# Table of maximum atomic spin moments for crystals that contain fluorine

Using SIESTA with PBE, I obtained the maximum atomic spin moments of 19 crystals that contain fluorine, listed in the table below. Before these calculations, I relaxed all structures with PBEsol. The mean atomic mass in the table is not a result of the calculations but follows directly from the chemical formula.

| crystal | structure | max. spin moment of an atom (μB) | mean atomic mass (u) |
|---|---|---|---|
| CsCrF4 | P-62m | 2.717 | 43.5 |
| Cs3V2CrF12 | Amm2 | 2.809 | 43.4 |
| MgCoF4 | Cmmm | 2.695 | 26.5 |
| Sr2MnAlO5F | Pmmm | 2.650 | 35.6 |
| TiF3 | ReO3 type | 0.909 | 26.2 |
| CsVF4 | P-62m | 1.831 | 43.3 |
| Sr2MnInO5F | Pmmm | 2.767 | 44.4 |
| VNF | Cmmm | 1.424 | 28.0 |
| VOF | R-3m | 1.923 | 28.6 |
| LiVF4 | I4_1md | 1.850 | 22.3 |
| RbMnF3 | cubic perovskite | 4.530 | 39.5 |
| Mn3OF5 | P-1 | 4.567 | 30.6 |
| NiF2 | rutile | 1.627 | 32.2 |
| MgFeF4 | Cmmm | 3.682 | 26.0 |
| Rb2KFeF6 | Fm-3m | 4.180 | 38.0 |
| Rb2KCrF6 | Fm-3m | 2.736 | 37.6 |
| CuIrF8 | Imm2 | 1.185 | 40.8 |
| NaCr2CuF8 | Immm | 2.873 | 28.5 |
| Cs3VCr2F12 | Amm2 | 2.765 | 43.4 |

Of the crystals in the table, Mn3OF5 has the largest maximum atomic spin moment (4.567 μB) and TiF3 the smallest (0.909 μB). In this table I see no clear relation between the maximum atomic spin moment and the mean atomic mass. CsVF4 and LiVF4 have nearly the same maximum atomic spin moment (1.831 μB and 1.850 μB), but clearly different mean atomic masses (43.3 u and 22.3 u). I find a mean maximum atomic spin moment of 3.815 μB for the 3 crystals that contain rubidium, and 2.392 μB for the rest.

Whether all of these crystals can be prepared is not something these calculations show. Several exist only as hypothetical structures.